**Maximum shift of a host atom and defect formation energy in point defects in crystals that contain nitrogen**

The maximum shift of a host atom and defect formation energy shown here were calculated for 6 point defects in crystals that contain nitrogen with UPET at the PET-OMat-S+D3(BJ) level.

| crystal | crystal structure | defect | max. shift of a host atom (Å) | defect formation energy (eV) |
|---|---|---|---|---|
| Sc3AlN4 | P-43m | Ar interstitial, cell of 33 atoms | 1.830 | 5.2 |
| ZnSiN2 | P3m1 | Si interstitial, cell of 37 atoms | 1.327 | 3.7 |
| YSc3In2N6 | Amm2 | N vacancy (next to 2 In, 3 Sc and 1 Y), cell of 23 atoms | 0.250 | 2.4 |
| Al4GaInN6 | Cm | H interstitial, cell of 37 atoms | 0.192 | 1.2 |
| Ge3N4 | P6_3/m | N vacancy (site 1 of 2), cell of 27 atoms | 0.101 | 2.2 |
| MgZnSi2N4 | Pc | Zn-on-Mg antisite, cell of 32 atoms | 0.033 | 1.7 |

- At 1.830 Å, the maximum shift of a host atom of the Ar interstitial in Sc3AlN4 is the largest in the table. At 0.033 Å, that of the Zn-on-Mg antisite in MgZnSi2N4 is the smallest.
- A larger maximum shift of a host atom tends to come with a higher defect formation energy.
- Compare the H interstitial in Al4GaInN6 and the N vacancy in Ge3N4. With 0.192 Å, the maximum shift of a host atom of the H interstitial in Al4GaInN6 is larger than the 0.101 Å of the N vacancy in Ge3N4, yet its defect formation energy, 1.2 eV, is lower than 2.2 eV.